# Calculated Fermi velocities of crystals that contain cobalt

We calculate the Fermi velocities of 8 crystals that contain cobalt with LDA, using SIESTA, and collect the values in the table below. Before these calculations, we relax all crystal structures with PBE. We take the mean atomic mass from the formula, not from the calculations.

```
crystal            mean atomic mass (u)  mean Fermi velocity (×10⁵ m/s)
CoPdSiGe (P4mm)                      67                             3.5
CoMo2 (fluorite)                     84                             3.2
TaCo2Ru (P4/mmm)                    100                             3.1
MnCo2Pd (P4mm)                       70                             2.8
AlCo (R-3m)                          43                             2.6
FeCo2Pt (Heusler)                    92                             2.1
FeCoB2 (Amm2)                        34                             2.0
MnCo2Pt (Pmm2)                       92                             1.8
```

In this table, the mean atomic mass and the Fermi velocity show no clear relation. The highest Fermi velocity belongs to CoPdSiGe (3.5 ×10⁵ m/s), the lowest to MnCo2Pt (1.8 ×10⁵ m/s).